**Static permittivities of crystals that contain oxygen**

The table holds calculated static permittivities. It covers 16 crystals that contain oxygen. The calculations used r2SCAN in the unnamed code. The mean atomic mass is not a calculated result. It follows from the formula.

| crystal | structure | mean atomic mass (u) | static relative permittivity |
|---|---|---|---|
| ZnSiO3 | R3c | 28 | 24 |
| MgSc2GeO6 | P2_1/c | 28 | 20 |
| Ca3Ta2O8 | R-3m | 47 | 37 |
| SiO2 | C222_1 | 20 | 4 |
| SiO2 | rutile | 20 | 11 |
| CaMgCdO3 | C2/m | 37 | 10 |
| ZrHfTi2O8 | Cm | 41 | 20 |
| PbTiO3 | R3m | 61 | 178 |
| Mg2SiO4 | spinel | 20 | 8 |
| MgO2 | Pa-3 | 19 | 6 |
| YAlCO | P6_3mc | 36 | 17 |
| YGaCO | P6_3mc | 47 | 19 |
| LiNbO3 | C2/c | 30 | 20 |
| BeO | P4_2/mnm | 13 | 7 |
| LaY2Cu3O6 | C2/m | 50 | 11 |
| Ba3CaNb2O9 | P-3m1 | 52 | 80 |

The static permittivity is highest for PbTiO3, 178, and lowest for SiO2 (C222_1), 4. In most cases a higher static permittivity goes with a higher mean atomic mass. This is a tendency, not a law. Compare ZnSiO3 and LaY2Cu3O6. The static permittivity of ZnSiO3 is higher: 24 against 11. But its mean atomic mass is lower: 28 u against 50 u. Whether each crystal can be made remains open. Some appear only on paper.